**Calculated bulk modulus, longitudinal speed of sound and density of crystals of three elements**

This entry records calculated bulk modulus, longitudinal speed of sound and density for 20 crystals of three elements. All values were obtained with PBEsol as implemented in Quantum ESPRESSO 7.5.

| crystal | structure | bulk modulus (GPa) | longitudinal speed of sound (km/s) | density (g/cm³) |
|---|---|---|---|---|
| V2WMo | Heusler | 254.45 | 5.567 | 11.270 |
| HfNbC | R3m | 184.87 | 4.904 | 10.587 |
| ZnHg3Te4 | P-43m | 44.39 | 2.957 | 7.421 |
| TiNbN2 | P4/mmm | 318.71 | 8.845 | 7.044 |
| BaPbF4 | P4/mmm | 68.66 | 3.985 | 6.378 |
| TiSnO3 | cubic perovskite | 192.33 | 7.259 | 6.006 |
| SnSb2O6 | P-31m | 100.91 | 5.179 | 5.910 |
| Cu4I3Cl | P-43m | 51.22 | 3.527 | 5.762 |
| Y2AlN3 | P-3m1 | 186.55 | 7.541 | 5.551 |
| In2SbP | P-4m2 | 52.73 | 3.982 | 5.324 |
| BaSrSn | half-Heusler | 24.20 | 3.062 | 4.266 |
| Ti2AlB6 | R-3m | 241.62 | 11.364 | 4.133 |
| Sr2HN | R-3m | 44.36 | 4.579 | 4.120 |
| AlAgS2 | I-42d | 74.73 | 5.076 | 3.993 |
| Al4As3N | P-43m | 90.44 | 6.318 | 3.813 |
| Sr3NCl3 | Pm-3m | 46.75 | 4.942 | 3.511 |
| Al2SeS2 | Imm2 | 33.16 | 4.541 | 2.943 |
| AlBP2 | R3m | 108.21 | 8.835 | 2.617 |
| K4IF3 | Pm-3m | 19.22 | 3.633 | 2.537 |
| LiAlSi | half-Heusler | 65.53 | 8.303 | 2.011 |

Of the crystals in the table, TiNbN2 has the highest bulk modulus (318.71 GPa) and K4IF3 the lowest (19.22 GPa). A higher bulk modulus generally goes together with a higher longitudinal speed of sound in this table. Comparing HfNbC with LiAlSi gives a counterexample. The bulk modulus is higher for HfNbC (184.87 GPa against 65.53 GPa), while the longitudinal speed of sound is lower (4.904 km/s against 8.303 km/s). For the 3 entries that contain titanium, the bulk modulus averages 250.89 GPa. The remaining entries average 85.32 GPa.